For 7 films that contain sulfur, we calculated the ionisation energy, band gap and electron affinity with revPBE, using Quantum ESPRESSO, and collect the results in the following table. The geometries entering these calculations come from a prior relaxation with PBEsol.

```
crystal,crystal structure,film,ionisation energy (eV),band gap (eV),electron affinity (eV)
CdHgS2(11-20),–,"8 Å, S at the surface",5.80,1.44,4.36
ZnCdTeS(110),–,"9 Å, S at the surface",5.40,1.18,4.22
CdHgSeS(11-20),–,"8 Å, Se at the surface",5.61,1.40,4.21
CdHgTeS(11-20),–,"8 Å, Te at the surface",5.30,1.50,3.80
MgCdSeS(11-20),P3m1,8.3 Å,6.16,2.47,3.69
GeSnS2(010),Cm,3.9 Å,4.78,1.30,3.49
Mg2Zn2SeS3(11-20),P3m1,9.8 Å,5.84,2.68,3.16
```

In most cases, a larger band gap goes together with a higher ionisation energy. The trend does not hold for CdHgTeS(11-20) and CdHgSeS(11-20). Although CdHgTeS(11-20) has the larger band gap of the two (1.50 eV against 1.40 eV), its ionisation energy is lower than that of CdHgSeS(11-20) (5.30 eV against 5.61 eV). The ionisation energy is highest for MgCdSeS(11-20) (6.16 eV) and lowest for GeSnS2(010) (4.78 eV).